**Table of ionisation energy, surface energy, band gap and electron affinity for films that contain oxygen**

So far I have finished 12 films that contain oxygen. The table shows their ionisation energy, surface energy, band gap and electron affinity, all calculated with r2SCAN in GPAW 26.7.0.

| crystal | crystal structure | film | ionisation energy (eV) | surface energy (J/m²) | band gap (eV) | electron affinity (eV) |
|---|---|---|---|---|---|---|
| SiO2(100) | I4_1/amd | 5.3 Å | 7.1 | 1.39 | 5.0 | 2.16 |
| PbSO3(010) | P2_1/m | 10.8 Å | 6.3 | 0.40 | 3.4 | 2.86 |
| HfSiO4(010) | Cmmm | 16.4 Å | 7.3 | 1.50 | 2.1 | 5.25 |
| Ta2O5(010) | Cmmm | 13.0 Å | 5.9 | 0.82 | 1.4 | 4.48 |
| NbSi2BiO8(100) | I-4m2 | 6.8 Å | 6.9 | 0.53 | 2.5 | 4.40 |
| YNbO4(010) | Imm2 | 13.2 Å | 6.9 | 0.77 | 4.2 | 2.66 |
| ZrO2(010) | P2_1/c | 10.4 Å | 3.7 | 2.56 | 2.5 | 1.26 |
| Bi2SeO2(101) | I4/mmm | 11.1 Å | 4.8 | 0.42 | 1.8 | 3.02 |
| Al2O3(100) | C2/m | 17.4 Å | 7.1 | 0.78 | 5.3 | 1.85 |
| MgSiO3(0001) | R-3 | 9.1 Å | 5.2 | 1.24 | 4.6 | 0.65 |
| CdO(110) | zinc blende | 7.2 Å | 5.8 | 0.90 | 0.8 | 4.99 |
| MgZn2O3(010) | Imm2 | 19.4 Å | 6.3 | 1.16 | 2.0 | 4.25 |

On the whole, a smaller electron affinity is mostly found in the crystals whose band gap is larger. The trend fails for YNbO4(010) and ZrO2(010). YNbO4(010) leads in band gap, 4.2 eV to 2.5 eV, and yet its electron affinity of 2.66 eV is larger than the 1.26 eV of ZrO2(010). I also found HfSiO4(010) and Ta2O5(010) to go against the trend. The band gap of HfSiO4(010) is larger, at 2.1 eV compared with 1.4 eV for Ta2O5(010), but its electron affinity is larger, at 5.25 eV against 4.48 eV. I find the largest electron affinity for HfSiO4(010), at 5.25 eV, and the smallest electron affinity for MgSiO3(0001), at 0.65 eV.